Calculated volume per atom and maximum atomic spin moment of crystals that contain manganese

The table lists the volume per atom and maximum atomic spin moment of 12 crystals that contain manganese. All values were calculated with PBEsol in Quantum ESPRESSO.

| crystal | volume per atom (Å³) | max. spin moment of an atom (μB) |
|---|---|---|
| MnHgTe2 (P-4m2) | 32.285 | 4.191 |
| CaMnF4 (I4/mcm) | 12.637 | 4.138 |
| LiMn (CsCl type) | 13.876 | 3.540 |
| MnRh (CsCl type) | 13.352 | 3.377 |
| MnFeNi9Pt (P3m1) | 11.072 | 3.207 |
| MnCoPd (I4mm) | 12.575 | 2.916 |
| MnCoGe (P6_3/mmc) | 11.748 | 2.498 |
| Mn2P (P-62m) | 11.134 | 2.429 |
| CaMn4O8 (R-3m) | 11.609 | 2.121 |
| Mn2Co3Pd (P3m1) | 11.189 | 1.827 |
| MnN (wurtzite) | 9.491 | 1.082 |
| VMnSi2 (P2_1) | 12.008 | 0.681 |

By volume per atom, MnHgTe2 comes out on top with 32.285 Å³ and MnN at the bottom with 9.491 Å³. As a rule, a larger volume per atom comes with a larger maximum atomic spin moment here, with some exceptions. VMnSi2 and MnFeNi9Pt go against this. VMnSi2 has the larger volume per atom (12.008 Å³ against 11.072 Å³), yet its maximum atomic spin moment is smaller (0.681 μB against 3.207 μB).